## Electron affinity, ionisation energy and minimum direct gap of films with (10-10) faces

So we have 8 films with (10-10) faces. For each, the table shows the electron affinity, ionisation energy and minimum direct gap, calculated with HSE06. The code was VASP.

```
crystal            crystal structure              film  electron affinity (eV)  ionisation energy (eV)  minimum direct gap (eV)
AlCuO2(10-10)               P6_3/mmc            12.3 Å                   2.626                    5.52                    3.640
Mg3N2(10-10)                P6_3/mmc            12.0 Å                   2.664                    3.92                    1.253
ScGaN2(10-10)                   R-3m             3.6 Å                   2.988                    4.70                    2.265
SiSn(10-10)                    P-3m1  11.0 Å, H-capped                   3.465                    4.81                    1.426
MgZn3Cd2S6(10-10)               P31m            11.7 Å                   3.487                    6.85                    3.364
CsIBr2(10-10)                   R-3m            14.8 Å                   3.603                    6.59                    3.005
GaSiO3(10-10)                  P-31m             8.1 Å                   3.628                    8.20                    4.570
In2S3(10-10)                    R-3c             7.6 Å                   4.510                    7.06                    2.554
```

Now compare the electron affinity with the ionisation energy. A larger electron affinity mostly comes with a higher ionisation energy. Here's an exception. The electron affinity of ScGaN2(10-10), 2.988 eV, is larger than the 2.626 eV of AlCuO2(10-10). Even so, the ionisation energy of ScGaN2(10-10) is lower: 4.70 eV, where AlCuO2(10-10) has 5.52 eV.